This table holds calculated volume per atom, longitudinal speed of sound and transverse speed of sound for 20 crystals that contain titanium. The method was PBEsol, and the unnamed program.

```
crystal,structure,volume per atom (Å³),longitudinal speed of sound (km/s),transverse speed of sound (km/s)
Mg2ZrTi3O10,Cm,11.819,8.10,4.19
TiNb2Mo3,P4/mmm,15.966,5.59,2.39
Hf2TiSiO8,I-4m2,11.412,6.88,3.40
TiAlN2,P-4m2,11.255,9.06,4.70
TiAl3,Pmm2,15.891,7.59,4.47
Mg2HfTiO6,R3,10.797,6.86,3.78
Ti2CO,R-3m,9.774,9.13,5.29
Ti6Co2NiW3,Cmmm,14.220,5.33,2.57
SrCaTi2O6,P4/mmm,11.557,8.58,4.95
TiVSi2Ge2,F222,13.941,7.18,4.42
TiV2MoN4,P3m1,9.014,9.70,5.81
TiMo2,CdI2 type,15.327,6.01,2.89
TiV3O8,C2/m,9.805,9.21,4.95
HfTiPb2N4,Pmc2_1,16.658,3.85,2.01
TiAlC2,P4/mmm,9.825,9.53,5.24
Zr2TiNbN4,P-6m2,10.805,8.20,4.59
TiTa2NbC4,I-4m2,10.721,7.65,4.62
Ti3SnC,Pm-3m,14.778,5.97,2.64
TiSF2,P4/mmm,17.331,7.84,4.35
Ti3Mo3C2O4,P-3m1,10.079,8.01,4.44
```

In general, the transverse speed of sound is lower where the volume per atom is larger. Compared with Hf2TiSiO8, TiAl3 has a larger volume per atom, 15.891 Å³ against 11.412 Å³. Its transverse speed of sound, however, is higher: 4.47 km/s against 3.40 km/s. The largest volume per atom in the table is that of TiSF2, at 17.331 Å³, and the smallest is that of TiV2MoN4, at 9.014 Å³. Although TiNb2Mo3 and TiAl3 are close in volume per atom, at 15.966 Å³ and 15.891 Å³, their transverse speed of sound is 2.39 km/s and 4.47 km/s respectively.